## Sheets that contain tin and their calculated ionisation energy, band gap and electron affinity

We take 7 sheets that contain tin and compare their ionisation energy, band gap and electron affinity, calculated with PBE using GPAW. The crystal structures were relaxed beforehand with PBE+D3(BJ), a different method from the one used here.

```
crystal           form  ionisation energy (eV)  band gap (eV)  electron affinity (eV)
PtSnSe4       3 layers                   5.247            0.4                    4.88
SnSe2         2 layers                   5.744            0.7                    5.06
GeSn2Se6  single layer                   5.823            0.5                    5.34
PtSnS4        3 layers                   5.970            1.1                    4.91
HfSnS4    single layer                   6.519            0.2                    6.28
SnS2      single layer                   6.759            1.6                    5.19
HfSn2S6       2 layers                   6.814            1.0                    5.85
```

As the electron affinity goes up, the ionisation energy mostly goes up with it. Compare SnSe2 and PtSnS4. The electron affinity of SnSe2 is larger (5.06 eV against 4.91 eV), but its ionisation energy is lower (5.744 eV against 5.970 eV).